Crystals of space group Cm: longitudinal speed of sound and bulk modulus

The following table presents calculated values of the longitudinal speed of sound and bulk modulus for 10 crystals of space group Cm. The calculations were performed in UPET with PET-MAD-S 1.6.

```
crystal         longitudinal speed of sound (km/s)  bulk modulus (GPa)
Sc6AlInN8                                    9.073               201.1
Al4Sb2AsP                                    5.347                60.6
ZnCd2Te3                                     3.286                40.4
GaInP2                                       5.264                71.1
Al2GaIn3Sb3As3                               4.090                51.4
AlGaInP3                                     5.833                73.7
Ga5AsP2N2                                    6.040               102.9
SiGe4C7                                      6.615               121.4
Al3Ga2InAs3P3                                5.537                69.8
Al5Ga3As4N4                                  5.644                90.1
```

Among these crystals, the longitudinal speed of sound is highest for Sc6AlInN8 (9.073 km/s) and lowest for ZnCd2Te3 (3.286 km/s). On the whole, the bulk modulus is higher where the longitudinal speed of sound is higher. The tendency does not hold for Al4Sb2AsP and GaInP2. The longitudinal speed of sound is 5.347 km/s for Al4Sb2AsP and 5.264 km/s for GaInP2, but the bulk modulus of Al4Sb2AsP, 60.6 GPa, is lower than the 71.1 GPa of GaInP2.

The present calculations say nothing about whether each crystal can be synthesised, and certain of them exist only on paper.